We list 11 crystals that contain aluminium in the table below. Each row shows the mean nearest-neighbour distance, maximum zone-centre phonon frequency without LO shift, elastic constant C13 and elastic constant C12 of one crystal. These values were computed with PET-OMAD-S+D3(BJ) in UPET.

```
crystal,structure,mean nearest-neighbour distance (Å),"max. phonon at Γ, no LO shift (cm⁻¹)",C13 (GPa),C12 (GPa)
Al4Ga3As6N,R3m,2.317,589,43.98,79.24
CaAl2S4,spinel,2.454,416,66.90,95.84
Al4Se3S,P3m1,2.401,472,15.08,30.73
AlB5P6,P-6m2,1.936,961,-2.71,145.58
Al2GaSb2As,I-4m2,2.539,353,46.07,26.56
AlCuSi2N4,I-4,1.796,885,182.57,193.48
Al2GaSbAs2,I-4m2,2.478,367,50.72,28.19
AlGa3B4P4N4,P-6m2,1.829,979,13.28,178.94
AlGaPN,P3m1,2.043,544,78.39,79.68
Sc2AlGaN4,P3m1,1.961,748,129.24,123.24
Al2GaIn2N5,R3m,1.936,806,94.47,110.72
```

AlCuSi2N4 has the highest elastic constant C12 in the table, at 193.48 GPa. Al2GaSb2As has the lowest, at 26.56 GPa. Crystals with a higher elastic constant C12 mostly have a smaller mean nearest-neighbour distance.

CaAl2S4 and Al4Ga3As6N form an exception. CaAl2S4 has the higher elastic constant C12 of the two, with 95.84 GPa against 79.24 GPa. Its mean nearest-neighbour distance, however, is larger, with 2.454 Å against 2.317 Å. Of the crystals in the table, 3 contain arsenic. For these, the elastic constant C12 averages 44.66 GPa. For the rest, it averages 119.78 GPa.